### Point defects in crystals that contain sulfur: density of states near the Fermi level and maximum shift of a host atom

For 15 point defects in crystals that contain sulfur, I calculated the density of states near the Fermi level and maximum shift of a host atom with PBE+D3(BJ) in VASP. The results are in the table below.

| crystal | crystal structure | defect | DOS within 0.4 eV of the Fermi level (states/eV per atom) | max. shift of a host atom (Å) |
|---|---|---|---|---|
| Hf2TeSe2S | P3m1 | S-on-Hf antisite (next to 3 Se and 3 Te), cell of 24 atoms | 0.170 | 0.162 |
| NbW3SeS7 | P3m1 | S vacancy (site 5 of 7), cell of 35 atoms | 0.211 | 0.026 |
| NbWMo2S8 | P3m1 | S vacancy (site 4 of 8), cell of 35 atoms | 0.212 | 0.059 |
| TaSnS4 | P-3m1 | H interstitial, cell of 25 atoms | 0.240 | 0.158 |
| ReMoSn2S8 | P3m1 | S-on-Sn antisite (site 2 of 2), cell of 36 atoms | 0.268 | 0.404 |
| Sn2TeSe2S | P3m1 | Te-on-Se antisite (site 2 of 2), cell of 24 atoms | 0.277 | 0.057 |
| TaW3Se4S4 | P3m1 | S-on-W antisite (site 3 of 3), cell of 36 atoms | 0.280 | 0.141 |
| PdPtTe2S2 | Pm | S-on-Te antisite (9-fold site), cell of 24 atoms | 0.337 | 0.165 |
| ZrSeS | P6_3mc | Se interstitial, cell of 25 atoms | 0.347 | 1.198 |
| VCrS4 | P-6m2 | Cr-on-V antisite, cell of 24 atoms | 0.358 | 0.031 |
| NbS2 | CdI2 type | Nb vacancy, +1% biaxial strain in the (0001) plane, cell of 26 atoms | 0.388 | 0.118 |
| TaS2 | R-3m | O interstitial, cell of 25 atoms | 0.411 | 0.737 |
| TiSeS | P-3m1 | Ti vacancy (next to 6 Se), cell of 23 atoms | 0.461 | 0.056 |
| HfTeS | P-6m2 | Te-on-S antisite, cell of 24 atoms | 0.550 | 0.162 |
| NbSeS | P-6m2 | Nb vacancy (site 1 of 3), cell of 35 atoms | 0.688 | 0.099 |

Of the crystals in the table, the Se interstitial in ZrSeS has the largest maximum shift of a host atom, at 1.198 Å, and the S vacancy in NbW3SeS7 has the smallest maximum shift of a host atom, at 0.026 Å. The maximum shift of a host atom does not follow the density of states near the Fermi level in any clear way here.